Below are density and mean nearest-neighbour distance of 10 crystals of space group R3m. They come from Stillinger-Weber calculations run in LAMMPS. Some of these crystals exist only on paper. Calculations like these cannot show which of them can be made.

| crystal | density (g/cm³) | mean nearest-neighbour distance (Å) |
|---|---|---|
| Zn7Se2S5 | 4.453 | 2.36 |
| CdHg3Te3S | 7.467 | 2.65 |
| Zn2Cd3SeS4 | 4.829 | 2.45 |
| Zn3CdTeSe3 | 5.497 | 2.52 |
| Hg5SeS4 | 7.822 | 2.54 |
| ZnHgS2 | 6.141 | 2.39 |
| ZnCd3Se2S2 | 5.244 | 2.48 |
| Zn4HgTe2Se3 | 6.149 | 2.52 |
| ZnSe | 5.263 | 2.45 |
| Hg4Te3Se | 8.138 | 2.73 |

The mean nearest-neighbour distance ranges from 2.36 Å for Zn7Se2S5 to 2.73 Å for Hg4Te3Se. The mean nearest-neighbour distance and the density tend to rise together. The tendency does not hold for ZnCd3Se2S2 and ZnHgS2. ZnCd3Se2S2 has a larger mean nearest-neighbour distance (2.48 Å vs. 2.39 Å). Its density is nonetheless lower (5.244 g/cm³ vs. 6.141 g/cm³).